Using PET-OMat-S in UPET, we calculated the mean nearest-neighbour distance and basal-plane lattice thermal conductivity at 300 K of 9 crystals that contain arsenic, and the results are collected in the table below. The figure for mean atomic mass is no product of the calculations: the formula fixes it.

| crystal | structure | mean atomic mass (u) | mean nearest-neighbour distance (Å) | basal-plane lattice thermal conductivity at 300 K (W/(m K)) |
|---|---|---|---|---|
| Al3As2P | I-4m2 | 43.6 | 2.4392 | 49.90 |
| AlBAs2 | R3m | 46.9 | 2.1988 | 53.08 |
| Al2BAs3 | I-4m2 | 48.3 | 2.3237 | 44.27 |
| Al4SbAs2P | R3m | 51.3 | 2.4733 | 32.59 |
| SrMg2As2 | P-3m1 | 57.2 | 2.8040 | 5.90 |
| Ga3AsP2 | P-4m2 | 57.7 | 2.4137 | 31.94 |
| GaAlAs2 | R3m | 61.6 | 2.4846 | 35.81 |
| Al3Sb2As | I-4m2 | 66.6 | 2.6054 | 30.32 |
| B2BiAs | P-4m2 | 76.4 | 2.1959 | 145.54 |

On the whole, crystals with a higher basal-plane lattice thermal conductivity at 300 K have a smaller mean nearest-neighbour distance, though the rule is not strict. The comparison of GaAlAs2 with Ga3AsP2 goes against the trend. With 35.81 W/(m K) to 31.94 W/(m K), GaAlAs2 has the higher basal-plane lattice thermal conductivity at 300 K, but with 2.4846 Å to 2.4137 Å, its mean nearest-neighbour distance is the larger of the two. Among the 3 crystals that contain boron, the mean basal-plane lattice thermal conductivity at 300 K comes to 80.96 W/(m K), whereas the other crystals average 31.08 W/(m K).